## Crystals that contain yttrium: density of states near the Fermi level and volume per atom

The table lists the density of states near the Fermi level and volume per atom of 17 crystals that contain yttrium, which we calculate with PBEsol in GPAW 26.7.0.

| crystal | structure | DOS within 0.2 eV of the Fermi level (states/eV per atom) | volume per atom (Å³) |
|---|---|---|---|
| YH3 | Fm-3m | 0.1 | 8.2 |
| YNi5 | P6/mmm | 1.0 | 13.0 |
| BaY2FeO5 | Immm | 0.4 | 13.4 |
| SrYPd4C4 | F222 | 0.5 | 14.3 |
| LuYNi4Si4 | C2/m | 0.6 | 14.4 |
| YRe2SiC | Cmcm | 0.4 | 15.3 |
| YPd2Si2 | I4/mmm | 0.5 | 16.7 |
| LaYCo2Si2 | P4mm | 0.8 | 18.1 |
| YGaSi | P-62m | 0.3 | 19.2 |
| YAl2Ge2 | P-3m1 | 0.3 | 20.4 |
| YZn | CsCl type | 1.2 | 21.8 |
| LuYHg6 | R-3m | 0.4 | 22.1 |
| Y2AgAuSb4 | P-4m2 | 0.3 | 23.3 |
| LuYTl6 | P4/mmm | 0.4 | 25.1 |
| YIn | CsCl type | 0.5 | 25.3 |
| YSc | R-3m | 1.6 | 27.0 |
| YSb | rock salt | 0.1 | 28.5 |

The volume per atom ranges from 8.2 Å³ for YH3 to 28.5 Å³ for YSb. The volume per atom does not follow the density of states near the Fermi level in any clear way here.